For 11 point defects in crystals that contain molybdenum, the maximum shift of a host atom, maximum gap near the Fermi level and outward shift of the neighbours listed here were calculated with PBE+D3(BJ), using the unnamed code.

| crystal | crystal structure | defect | max. shift of a host atom (Å) | max. gap near the Fermi level (eV) | mean outward shift of neighbours (Å) |
|---|---|---|---|---|---|
| Mo2Se3S | P3m1 | Se-on-Mo antisite (next to 3 S and 3 Se), cell of 24 atoms | 0.2 | 0.34 | 0.089 |
| WMoS4 | Pm | S vacancy (site 2 of 4), cell of 35 atoms | 0.1 | 0.47 | -0.018 |
| W2Mo2TeSe7 | P3m1 | Se vacancy (site 5 of 7), cell of 35 atoms | 0.1 | 0.69 | -0.075 |
| W3MoS8 | Pmm2 | S-on-W antisite (site 2 of 3), cell of 24 atoms | 0.1 | 0.34 | 0.018 |
| MoSe2 | P6_3/mmc | Se vacancy, cell of 23 atoms | 0.1 | 0.23 | -0.046 |
| WMo3Se8 | P-6m2 | Se vacancy (site 3 of 4), cell of 35 atoms | 0.0 | 0.28 | -0.019 |
| W3MoSe8 | P-6m2 | Se vacancy (site 4 of 4), cell of 35 atoms | 0.0 | 0.27 | -0.018 |
| WMo3S8 | Pmm2 | S vacancy (site 4 of 4), cell of 23 atoms | 0.0 | 0.21 | -0.026 |
| WMoSe2S2 | P3m1 | S-on-Se antisite (site 3 of 4), cell of 36 atoms | 0.0 | 0.43 | -0.031 |
| Mo2TeSe2S | P3m1 | Se-on-S antisite, cell of 24 atoms | 0.0 | 0.48 | 0.028 |
| Mo4TeSe4S3 | Cm | S-on-Se antisite (site 3 of 4), cell of 24 atoms | 0.0 | 0.61 | -0.021 |

Within this set, knowing the maximum gap near the Fermi level gives no clear indication of the maximum shift of a host atom. Across the table, the maximum gap near the Fermi level is largest for the Se vacancy in W2Mo2TeSe7 (0.69 eV) and smallest for the S vacancy in WMo3S8 (0.21 eV).